**Point defects in crystals that contain aluminium: gap between filled and empty levels and defect formation energy**

The table lists 13 point defects in crystals that contain aluminium together with their gap between filled and empty levels and defect formation energy, as calculated with PBEsol in Quantum ESPRESSO.

```
crystal     crystal structure                                                                                      defect  gap between filled and empty levels (eV)  defect formation energy (eV)
AlGaO3                    R3c                                                         Ga-on-Al antisite, cell of 40 atoms                                      3.84                           3.0
GaAlN2                   P3m1               Al-on-Ga antisite, +0.5% biaxial strain in the (0001) plane, cell of 36 atoms                                      2.92                          -1.8
Al4GaP5                  Imm2                                                           Ga interstitial, cell of 31 atoms                                      0.00                           3.1
AlIn6As5P2                 Cm                                                  As vacancy (site 4 of 5), cell of 27 atoms                                      0.00                           2.3
Al2B4PN5                 C222                                                            O interstitial, cell of 25 atoms                                      2.07                           0.5
AlAgO2               P6_3/mmc                                                                Ag vacancy, cell of 31 atoms                                      0.00                           1.3
CsAlMo2O8               P-3m1                                                   O vacancy (4-fold site), cell of 35 atoms                                      1.24                           4.8
GaAlAs2                    Cm  As-on-Al antisite (site 1 of 2), −0.8% biaxial strain in the (100) plane, cell of 32 atoms                                      0.00                           2.1
Al4SiO8                  C2/m                                                           Al interstitial, cell of 27 atoms                                      0.00                           3.2
Li3AlGa2O6               C2/m                                           Ga-on-Li antisite (site 2 of 2), cell of 36 atoms                                      1.48                           5.4
Al2GaIn2P5               Imm2                                                         Al-on-In antisite, cell of 30 atoms                                      1.44                          -0.7
Al5GaN6                  P3m1                                                            O interstitial, cell of 49 atoms                                      3.43                           1.3
ScAlN2                 P4/mmm                                                         Sc-on-Al antisite, cell of 32 atoms                                      0.49                          -2.1
```

At the top end of the defect formation energy column is the Ga-on-Li antisite in Li3AlGa2O6 (5.4 eV), and at the bottom end is the Sc-on-Al antisite in ScAlN2 (-2.1 eV). Put side by side, the gap between filled and empty levels and defect formation energy values show no clear pattern. Splitting the table, we find a mean defect formation energy of -0.5 eV for the 4 crystals that contain nitrogen and 2.7 eV for the others.

We treat the defects as neutral, with energies given for exchange of atoms with the pure elements.